Calculations with r2SCAN in VASP 6.6.1 were carried out for 9 crystals that contain oxygen. The table gives the resulting band gap on the k-point mesh and maximum atomic spin moment. All calculations were performed on structures that had been relaxed beforehand with PBE+U. A gap below 0.1 eV counts as zero.

| crystal | structure | gap on the k-point mesh (eV) | max. spin moment of an atom (μB) |
|---|---|---|---|
| LiAl3Co2O8 | R3m | 0.00 | 2.9 |
| TiFe4SnO8 | I-4m2 | 0.00 | 3.6 |
| SrFeCo4O7 | Cmc2_1 | 0.00 | 4.0 |
| ZrCr4Pb5O15 | Cmm2 | 0.22 | 2.8 |
| VCu3I6O18 | P-1 | 0.25 | 1.9 |
| K4CoO3 | Cc | 0.74 | 2.5 |
| Li2VSiO5 | P4/nmm | 1.32 | 1.0 |
| Li4Mn3O8 | R-3m | 1.79 | 2.9 |
| TlNiAsO4 | C2/c | 2.27 | 1.7 |

No crystal in the table exceeds the maximum atomic spin moment of SrFeCo4O7, which is 4.0 μB, and none falls below that of Li2VSiO5, which is 1.0 μB. In general, the maximum atomic spin moment is smaller where the band gap on the k-point mesh is larger, with some exceptions.

The tendency does not hold for Li4Mn3O8 and VCu3I6O18: with 1.79 eV the band gap on the k-point mesh of Li4Mn3O8 is larger than the 0.25 eV of VCu3I6O18, while the maximum atomic spin moment of Li4Mn3O8, 2.9 μB, is larger than that of VCu3I6O18, 1.9 μB. Among the crystals in the table, 3 contain cobalt. Their mean maximum atomic spin moment is 3.1 μB, while that of the rest is 2.3 μB.